I ran r2SCAN calculations in VASP for 11 crystals that contain phosphorus. The table gives their volume per atom and density. Mean atomic mass needs no calculation here. The formula alone gives it.

```json
[
  {"crystal": "BaPtP (P2_13)", "volume per atom (Å³)": 23.606, "density (g/cm³)": 8.521, "mean atomic mass (u)": 121.13},
  {"crystal": "In4SbAs2P (Cmmm)", "volume per atom (Å³)": 23.710, "density (g/cm³)": 6.670, "mean atomic mass (u)": 95.23},
  {"crystal": "CaMgHf2P4 (P4/mmm)", "volume per atom (Å³)": 19.247, "density (g/cm³)": 5.880, "mean atomic mass (u)": 68.16},
  {"crystal": "MoP2 (P6_3/mmc)", "volume per atom (Å³)": 15.087, "density (g/cm³)": 5.793, "mean atomic mass (u)": 52.63},
  {"crystal": "In8AsP7 (R3)", "volume per atom (Å³)": 23.866, "density (g/cm³)": 5.263, "mean atomic mass (u)": 75.64},
  {"crystal": "AlIn2PN2 (Cm)", "volume per atom (Å³)": 16.869, "density (g/cm³)": 5.178, "mean atomic mass (u)": 52.60},
  {"crystal": "Al2BiP (P3m1)", "volume per atom (Å³)": 25.962, "density (g/cm³)": 4.700, "mean atomic mass (u)": 73.48},
  {"crystal": "Zn2P2O7 (C2/m)", "volume per atom (Å³)": 10.738, "density (g/cm³)": 4.284, "mean atomic mass (u)": 27.70},
  {"crystal": "AlGaIn3P5 (R3m)", "volume per atom (Å³)": 23.511, "density (g/cm³)": 4.210, "mean atomic mass (u)": 59.60},
  {"crystal": "Al6Sb4AsP (Pm)", "volume per atom (Å³)": 26.710, "density (g/cm³)": 3.910, "mean atomic mass (u)": 62.90},
  {"crystal": "FePO4 (P3_121)", "volume per atom (Å³)": 13.789, "density (g/cm³)": 3.027, "mean atomic mass (u)": 25.14}
]
```

The largest volume per atom belongs to Al6Sb4AsP, with 26.710 Å³. The smallest belongs to Zn2P2O7, with 10.738 Å³. Crystals with a higher mean atomic mass mostly have a larger volume per atom as well. It is a tendency, not a strict rule. BaPtP and Al6Sb4AsP go against this. BaPtP has the higher mean atomic mass, 121.13 u against 62.90 u. Yet its volume per atom is smaller, 23.606 Å³ against 26.710 Å³.